Below you will find 8 films with (010) faces that contain palladium, each with its maximum atomic spin moment, work function and surface energy as calculated in VASP with PBEsol.

```
crystal,crystal structure,film,max. spin moment of an atom (μB),work function (eV),surface energy (J/m²)
Mn3AuPd2(010),Cmmm,18.1 Å,4.115,4.435,1.762
FeNiPd(010),Imm2,5.3 Å,3.050,4.629,2.445
Fe3CoNiPd(010),Cm,7.2 Å,2.952,4.686,2.519
Co3PdPt2O6(010),C2/m,12.7 Å,1.514,4.712,1.746
Fe3NiPdPt(010),Amm2,7.4 Å,3.029,4.810,2.445
Co2Pd4Si3(010),Amm2,5.2 Å,0.862,4.835,2.214
Ni3Pd(010),P2_1/m,7.2 Å,0.774,5.040,2.306
Ni2Pd(010),Immm,3.5 Å,0.821,5.055,2.252
```

Of the crystals in the table, Mn3AuPd2(010) has the largest maximum atomic spin moment (4.115 μB) and Ni3Pd(010) the smallest maximum atomic spin moment (0.774 μB). There is a tendency for a larger work function to go with a smaller maximum atomic spin moment. It is a tendency, not a strict rule.

An example that does not fit is Fe3NiPdPt(010), whose work function of 4.810 eV is larger than the 4.686 eV of Fe3CoNiPd(010), while its maximum atomic spin moment, at 3.029 μB, is larger than the 2.952 μB of Fe3CoNiPd(010). The 3 crystals that contain iron have a mean maximum atomic spin moment of 3.010 μB, the others one of 1.617 μB.